Using UPET at the PET-OMat-S+D3(BJ) level, the mean nearest-neighbour distance and elastic constant C11 were worked out for 10 crystals with the half-Heusler structure, as the table shows.

| crystal | mean nearest-neighbour distance (Å) | C11 (GPa) |
|---|---|---|
| LiZnN | 2.101 | 286.1 |
| LuNiP | 2.501 | 256.1 |
| TiPtSi | 2.525 | 242.6 |
| LuNiBi | 2.734 | 187.1 |
| LiGaC | 2.130 | 331.4 |
| LiTlC | 2.387 | 199.1 |
| HfPtGe | 2.651 | 227.2 |
| VRuSb | 2.588 | 224.4 |
| TiPtGe | 2.566 | 198.1 |
| ZrPtSi | 2.627 | 234.4 |

The elastic constant C11 and the mean nearest-neighbour distance tended to move in opposite directions in this table. Not every pair followed this tendency. HfPtGe had the higher elastic constant C11 (227.2 GPa against 198.1 GPa for TiPtGe), yet its mean nearest-neighbour distance was larger: 2.651 Å against 2.566 Å.